## Lattice parameter a and density calculated for crystals with the fluorite structure

What follows is a table of 9 crystals with the fluorite structure. The lattice parameter a and density given for each were calculated in GPAW 26.7.0 with PBEsol.

| crystal | a (Å) | density (g/cm³) |
|---|---|---|
| NiGe2 | 5.6681 | 7.4 |
| CaCl2 | 6.6227 | 2.5 |
| CuSn2 | 6.3873 | 7.7 |
| IrSn2 | 6.3373 | 11.2 |
| SiO2 | 4.5582 | 4.2 |
| AuSn2 | 6.6739 | 9.7 |
| HfH2 | 4.6857 | 11.7 |
| GeO2 | 4.7693 | 6.4 |
| AgSn2 | 6.6669 | 7.7 |

For the crystals at hand, the density does not follow the lattice parameter a in any recognisable way.